### Table of mean nearest-neighbour distance, density and degree of spin polarisation near the Fermi level for crystals of three elements

The table below lists the mean nearest-neighbour distance, density and degree of spin polarisation near the Fermi level of 7 crystals of three elements, all calculated with LDA in the unnamed code.

| crystal | mean nearest-neighbour distance (Å) | density (g/cm³) | degree of spin polarisation (%) |
|---|---|---|---|
| CoNiCu2 (P4mm) | 2.41 | 9.73 | 48.81 |
| Mn4Co3Ni (P4/mmm) | 2.41 | 8.71 | 48.27 |
| ScTiO3 (R-3c) | 1.98 | 4.54 | 36.58 |
| MnPtGe (P6_3/mmc) | 2.52 | 12.86 | 18.33 |
| MnNiGe (P6_3/mmc) | 2.37 | 8.96 | 11.26 |
| Mn3Ge2Pb (P6/mmm) | 2.47 | 9.39 | 3.77 |
| Fe3CoB2 (Fmm2) | 2.08 | 8.32 | 1.33 |

With 48.81 %, CoNiCu2 shows the highest degree of spin polarisation near the Fermi level in the table, while the lowest degree of spin polarisation near the Fermi level, 1.33 %, belongs to Fe3CoB2. Within this set, the density does not follow the degree of spin polarisation near the Fermi level in any obvious way. Averaged over the 3 entries that contain germanium, the degree of spin polarisation near the Fermi level is 11.12 %, whereas the remaining crystals average 33.75 %.